**Computed Young's modulus, elastic constant C44 and mean nearest-neighbour distance of selected crystals of space group Fm-3m**

This table gives calculated values of the Young's modulus, elastic constant C44 and mean nearest-neighbour distance for 7 crystals of space group Fm-3m. All calculations were carried out with SevenNet-l3i5 in SevenNet.

| crystal | Young's modulus (GPa) | C44 (GPa) | mean nearest-neighbour distance (Å) |
|---|---|---|---|
| TiPd7 | 158.82 | 85.82 | 2.7904 |
| Cs2ReCl6 | 8.80 | 4.21 | 2.6908 |
| MnFeCo6 | 186.24 | 143.55 | 2.4951 |
| K2NbBiO6 | 202.89 | 64.48 | 2.2062 |
| Ba2VInO6 | 177.01 | 74.86 | 2.1508 |
| Ca2NbAlO6 | 234.09 | 92.04 | 2.0697 |
| LaYAl2O6 | 298.99 | 141.28 | 2.0400 |

The mean nearest-neighbour distance ranges from 2.0400 Å for LaYAl2O6 to 2.7904 Å for TiPd7. There is a general tendency for the Young's modulus to fall as the mean nearest-neighbour distance rises: a larger mean nearest-neighbour distance mostly goes with a lower Young's modulus. The trend does not hold everywhere. Compare TiPd7 and Cs2ReCl6, with a mean nearest-neighbour distance of 2.7904 Å and 2.6908 Å respectively. Although TiPd7 has the larger mean nearest-neighbour distance, its Young's modulus of 158.82 GPa is higher than the 8.80 GPa found for Cs2ReCl6.

Bear in mind that these calculations say nothing about whether every crystal here can be synthesised. Some are known only as computed structures.